## Band gaps for crystals that contain lead

For 9 crystals that contain lead, the table shows band gaps. These are results of PBE calculations run in GPAW. Before these calculations, each structure was relaxed using rev-vdW-DF2. Unlike the other columns, mean atomic mass follows from the formula alone.

```
crystal,structure,mean atomic mass (u),band gap (eV)
TiPbCO,P3m1,70.77,0.000
CdPbI4,P2/m,137.87,2.050
HgPbS2,P3m1,117.98,0.760
SnPbSeC,R3m,104.22,0.178
ZrPbSe3,R3m,107.07,0.000
HfPbSeC,P3m1,119.17,0.000
Ge2Pb5C5,P3m1,103.44,0.000
SnPbTeS,Pmn2_1,121.39,0.303
Pb2SeS,Pmn2_1,131.36,0.306
```

The tendency is for the band gap to be larger in crystals whose mean atomic mass is higher. HfPbSeC and SnPbSeC are an exception. The mean atomic mass of HfPbSeC, 119.17 u, exceeds that of SnPbSeC, 104.22 u, yet the band gap of HfPbSeC is smaller: 0.000 eV against 0.178 eV.

A further exception is SnPbTeS against HgPbS2. Its mean atomic mass is higher, 121.39 u to 117.98 u, but its band gap, 0.303 eV, is smaller than the 0.760 eV of HgPbS2. Mean band gap: 0.044 eV for the 4 crystals that contain carbon, 0.684 eV for the rest.